## Band gaps of crystals of space group R3m that contain arsenic, a worked exercise

Consider the following 10 crystals of space group R3m that contain arsenic. Their band gaps were calculated using Quantum ESPRESSO 7.5 at the revPBE level, and the results are given in the table. Before these calculations were made, each structure was relaxed using PBEsol. Unlike the other columns, the mean atomic mass needs no calculation beyond the formula itself. Calculations of this sort leave open whether all of these crystals can be made. Some of them exist only on paper.

| crystal | band gap (eV) | mean atomic mass (u) |
|---|---|---|
| GaInSbAs | 0.000 | 95.31 |
| In5SbAs2P2 | 0.000 | 90.77 |
| In2AsP | 0.179 | 83.88 |
| MgSnAs2 | 0.000 | 73.21 |
| Al4Sb3As | 0.467 | 68.52 |
| GaInAsN | 0.000 | 68.37 |
| Ga5SbAs2P2 | 0.000 | 68.22 |
| Ga2AsP | 1.109 | 61.34 |
| Al2AsP | 1.428 | 39.96 |
| Al4AsP3 | 1.371 | 34.47 |

The mean atomic mass and the band gap broadly move in opposite directions: the crystals with a higher mean atomic mass are, for the most part, those with a smaller band gap. Compare In2AsP with GaInAsN: In2AsP has the higher mean atomic mass, 83.88 u as against 68.37 u, and yet its band gap (0.179 eV) is larger than that of GaInAsN (0.000 eV). A tidy trend appears in Al2AsP 1.428 eV, Ga2AsP 1.109 eV, In2AsP 0.179 eV, where the band gap goes down with each step down the group. Taking the 3 crystals that contain aluminium on their own, we find a mean band gap of 1.089 eV. For the remainder the mean is 0.184 eV.